## Calculated formation energy, Young's modulus and elastic constant C12 of crystals that contain zinc

This table holds calculated formation energy, Young's modulus and elastic constant C12 for 11 crystals that contain zinc. The method was MACE-MPA-0, and the program was MACE.

| crystal | structure | formation energy (eV/atom) | Young's modulus (GPa) | C12 (GPa) |
|---|---|---|---|---|
| ZnGeO3 | R-3 | -1.702 | 128.33 | 141.5 |
| ZnCuRh4O8 | F-43m | -0.938 | 112.68 | 140.2 |
| MgZn3O4 | P3m1 | -1.871 | 113.10 | 109.4 |
| TiZn | CsCl type | -0.189 | 138.60 | 95.1 |
| La2ZnGaNi8 | P-6m2 | -0.377 | 134.14 | 89.7 |
| ZnCd2N2 | I4/mmm | 0.422 | 69.82 | 88.3 |
| Zn2Cd3CuO6 | P3m1 | -1.132 | 58.14 | 86.0 |
| Ti6ZnAlC2 | P4/mmm | -0.557 | 201.38 | 80.2 |
| CaZnO2 | R3m | -2.173 | 58.49 | 73.4 |
| ZnCoTe2 | P3m1 | -0.112 | 38.84 | 32.1 |
| ZnAlGaSe4 | I-4 | -0.753 | 60.57 | 28.7 |

In this set, the elastic constant C12 does not follow the formation energy. Mean formation energy: -1.563 eV/atom for the 5 crystals that contain oxygen, -0.261 eV/atom for the others. Of all entries, ZnCd2N2 shows the highest formation energy, 0.422 eV/atom. At the other end is CaZnO2, with -2.173 eV/atom.

Calculations of this kind do not show whether all of these crystals can be made. Some of them exist only on paper.